**Calculated minimum direct gap, ionisation energy and electron affinity of films that contain gallium**

For 13 films that contain gallium we give the minimum direct gap, ionisation energy and electron affinity. All values were computed with LDA using CP2K. The crystal structures had previously been relaxed with PBEsol.

| crystal | crystal structure | film | minimum direct gap (eV) | ionisation energy (eV) | electron affinity (eV) |
|---|---|---|---|---|---|
| ScGaO3(100) | C2/m | 6.3 Å | 3.6 | 7.020 | 3.456 |
| ScGaN2(11-20) | R-3m | 7.8 Å | 0.8 | 4.274 | 3.517 |
| Sc2GaN3(001) | I4/mmm | 13.2 Å | 0.2 | 3.866 | 3.696 |
| GaAlN2(100) | Pmn2_1 | 7.9 Å | 2.2 | 6.036 | 3.802 |
| Ga3Bi2P(100) | Imm2 | 4.2 Å | 1.3 | 4.914 | 3.926 |
| Ga3In2As3P2(010) | Imm2 | 4.1 Å | 1.1 | 5.070 | 3.992 |
| GaIn2As2P(11-20) | P3m1 | 8.3 Å | 1.0 | 5.131 | 4.105 |
| Ga3AlN4(11-20) | P3m1 | 4.7 Å | 1.4 | 5.837 | 4.425 |
| Al2Ga2P2NCl3(100) | – | 10 Å, N at the surface | 2.0 | 6.639 | 4.630 |
| Ga2AsN(11-20) | R3m | 5.4 Å | 0.5 | 5.059 | 4.755 |
| Ga2In2BiP3(010) | Cm | 6.1 Å | 0.4 | 5.011 | 4.830 |
| GaHO2(010) | Pnma | 6.0 Å | 2.9 | 7.768 | 4.887 |
| GaInN2(11-20) | P3m1 | 6.7 Å | 0.9 | 5.871 | 4.957 |

- There is a general tendency for the ionisation energy to increase with the minimum direct gap.
- Ga3Bi2P(100) and GaInN2(11-20) go against this: Ga3Bi2P(100) has the larger minimum direct gap (1.3 eV against 0.9 eV), yet its ionisation energy is lower (4.914 eV against 5.871 eV).
- The minimum direct gap ranges from 0.2 eV for Sc2GaN3(001) to 3.6 eV for ScGaO3(100).